**Computed work function and maximum atomic spin moment of films with (001) faces**

The table lists the work function and maximum atomic spin moment of 17 films with (001) faces, which we calculate with PBE in VASP. The structures come from a prior relaxation with PBEsol.

| crystal | crystal structure | film | work function (eV) | max. spin moment of an atom (μB) |
|---|---|---|---|---|
| Y4CrNi3(001) | – | 11 Å, Cr at the surface | 3.22 | 3.714 |
| MgFe2O3(001) | I4/mmm | 19.3 Å | 3.30 | 3.567 |
| MgMn2AlGe2(001) | – | 12 Å, Mg at the surface | 3.64 | 1.950 |
| CrMoSi2(001) | P2_1 | 14.1 Å | 4.12 | 1.425 |
| Ni2Pt(001) | Immm | 15.5 Å | 4.55 | 0.806 |
| CoCu2(001) | I4/mmm | 22.0 Å | 4.58 | 1.608 |
| VO2(001) | P4_2/mnm | 7.0 Å | 4.70 | 0.936 |
| FeB(001) | Pnma | 4.0 Å | 4.77 | 2.333 |
| CoRh(001) | – | 8 Å, Co at the surface | 4.77 | 1.904 |
| Co3Ni(001) | – | 14 Å, Ni at the surface | 4.79 | 1.651 |
| FeCo(001) | – | 8 Å, Fe at the surface | 4.87 | 2.822 |
| Co2PtRh(001) | – | 9 Å, Rh at the surface | 4.88 | 1.930 |
| FeCo2Ru(001) | – | 8 Å, Ru at the surface | 4.89 | 2.714 |
| CoCu(001) | P2/m | 12.1 Å | 4.90 | 1.662 |
| CoRh2Ru(001) | – | 8 Å, Ru at the surface | 5.07 | 1.384 |
| CoPt(001) | – | 9 Å, Pt at the surface | 5.27 | 1.963 |
| CrO2(001) | P4_2/mnm | 7.2 Å | 6.02 | 2.667 |

Y4CrNi3(001) gives the largest maximum atomic spin moment, 3.714 μB. At the other end, Ni2Pt(001) gives 0.806 μB. We find no clear connection between the maximum atomic spin moment and the work function here. Averaging over the 4 crystals that contain iron, we obtain a maximum atomic spin moment of 2.859 μB. The remaining crystals average 1.815 μB.